**Density, density of states near the Fermi level, band gap and volume per atom in a set of crystals of space group I4/mcm**

For 8 crystals of space group I4/mcm, the table gives the density, density of states near the Fermi level, band gap and volume per atom. These values come from calculations with SCAN, carried out in VASP.

```
crystal  density (g/cm³)  DOS within 0.2 eV of the Fermi level (states/eV per atom)  band gap (eV)  volume per atom (Å³)
Zr2Ni               7.38                                                        0.9          0.000                  18.1
WSb2               11.46                                                        0.6          0.000                  20.6
Mo2B                9.26                                                        0.6          0.000                  12.1
RuSn2               9.74                                                        0.6          0.000                  19.2
WAs2               11.23                                                        0.5          0.000                  16.4
Re2B               18.77                                                        0.4          0.000                  11.3
AuPb2              13.21                                                        0.4          0.000                  25.6
Li2Au               6.77                                                        0.3          0.000                  17.3
```

Of all the crystals listed, AuPb2 has the largest volume per atom (25.6 Å³) and Re2B the smallest (11.3 Å³). Between the density of states near the Fermi level and the volume per atom there is no clear relation in this table.